For 15 films with (110) faces that contain phosphorus, the table gives the ionisation energy, band gap and surface energy as we calculate them with r2SCAN, using VASP 6.6.1.

```
crystal       crystal structure    film  ionisation energy (eV)  band gap (eV)  surface energy (J/m²)
SrCaPCl(110)             P4/mmm   9.1 Å                    3.50          1.161                   0.34
CuP2(110)                P2_1/c   3.5 Å                    4.97          0.412                   0.85
CdSnP2(110)               I-42d   8.3 Å                    5.47          1.151                   0.70
GaP(110)            zinc blende  17.5 Å                    5.54          1.347                   0.92
CdGeP2(110)               I-42d   6.1 Å                    5.58          0.842                   0.75
AlInP2(110)               I-42d   6.0 Å                    5.68          1.027                   0.93
CuPN2(110)                I-42d   7.7 Å                    5.70          1.650                   1.65
Al2AsP(110)              Pmn2_1  10.2 Å                    5.75          2.046                   0.83
Ga2InP3(110)             Cmc2_1   7.7 Å                    5.75          2.094                   0.71
AlP(110)            zinc blende   5.8 Å                    5.76          0.693                   1.11
BP(110)             zinc blende   9.6 Å                    5.77          0.743                   2.10
ZnSiP2(110)               I-42d   9.5 Å                    5.81          1.203                   0.98
MgGeP2(110)               I-42d   4.1 Å                    5.87          1.621                   0.70
LuPO4(110)             I4_1/amd   9.6 Å                    7.83          5.321                   1.14
AlPO4(110)               C222_1   5.1 Å                    8.81          6.636                   0.69
```

For these crystals, the ionisation energy tells us little about the surface energy: the two show no clear relation. We find nearly the same ionisation energy for Ga2InP3(110) and BP(110), 5.75 eV and 5.77 eV, while their values of surface energy, 0.71 J/m² and 2.10 J/m², differ clearly. The surface energy is highest for BP(110), at 2.10 J/m², and lowest for SrCaPCl(110), at 0.34 J/m².